### Crystals of space group P3m1 that contain sulfur: mean nearest-neighbour distance, formation energy and band gap

The mean nearest-neighbour distance, formation energy and band gap in the following table were computed in Quantum ESPRESSO with PBE, for 10 crystals of space group P3m1 that contain sulfur.

| crystal | mean nearest-neighbour distance (Å) | formation energy (eV/atom) | band gap (eV) |
|---|---|---|---|
| Cu2SeS | 2.300 | −0.145 | 0.00 |
| Zn2CdHg3S6 | 2.468 | −0.410 | 0.17 |
| MgHg3Se2S2 | 2.601 | −0.416 | 0.00 |
| GaCuS2 | 2.268 | −0.488 | 0.00 |
| ZnCd5SeS5 | 2.542 | −0.639 | 0.69 |
| Ta2CuAgS4 | 2.391 | −0.751 | 0.00 |
| MgCd3Se2S2 | 2.583 | −0.784 | 0.97 |
| NaLiSeS | 2.568 | −0.834 | 0.62 |
| MgZn3Se2S2 | 2.411 | −0.865 | 1.61 |
| CsLiSO | 2.166 | −0.949 | 0.94 |

The lowest formation energy belongs to CsLiSO, at −0.949 eV/atom. The highest belongs to Cu2SeS, at −0.145 eV/atom. There is a general tendency for the formation energy to fall as the band gap rises, though not in every case. This does not hold for Zn2CdHg3S6 and Ta2CuAgS4. Although Zn2CdHg3S6 has a larger band gap, 0.17 eV against 0.00 eV, its formation energy of −0.410 eV/atom is higher than the −0.751 eV/atom of Ta2CuAgS4. The formation energy rises steadily along the series MgZn3Se2S2 −0.865 eV/atom, MgCd3Se2S2 −0.784 eV/atom, MgHg3Se2S2 −0.416 eV/atom, in which one element descends its group of the periodic table.